For 14 crystals of space group Pmn2_1, the table gives the maximum zone-centre phonon frequency without LO shift and bulk modulus as calculated with PET-OMAD-S using UPET.

| crystal | max. phonon at Γ, no LO shift (cm⁻¹) | bulk modulus (GPa) |
|---|---|---|
| ScVB2 | 758 | 176 |
| HfNbB2 | 614 | 204 |
| TiNbN | 575 | 197 |
| HfTiN | 565 | 178 |
| ZrHfSi2 | 396 | 140 |
| TiPdSi2 | 393 | 157 |
| AgIrSi2 | 391 | 168 |
| Pt2SiSn | 377 | 160 |
| CuAgAs2S2 | 376 | 65 |
| ZrPtSi2 | 371 | 162 |
| In2AsP | 317 | 59 |
| AuRhGe2 | 245 | 142 |
| NbBiTe4 | 205 | 30 |
| Cu2AgSn | 193 | 107 |

- Crystals with a higher maximum zone-centre phonon frequency without LO shift tend to have a higher bulk modulus, though not in every case.
- Compared with ZrPtSi2, ZrHfSi2 has the higher maximum zone-centre phonon frequency without LO shift (396 cm⁻¹ against 371 cm⁻¹) and still the lower bulk modulus (140 GPa against 162 GPa).
- A mean bulk modulus of 177 GPa holds for the 3 crystals that contain titanium, and one of 128 GPa for the others.
- The maximum zone-centre phonon frequency without LO shift hardly separates CuAgAs2S2 from ZrPtSi2 (376 cm⁻¹ against 371 cm⁻¹), while the bulk modulus does (65 GPa against 162 GPa).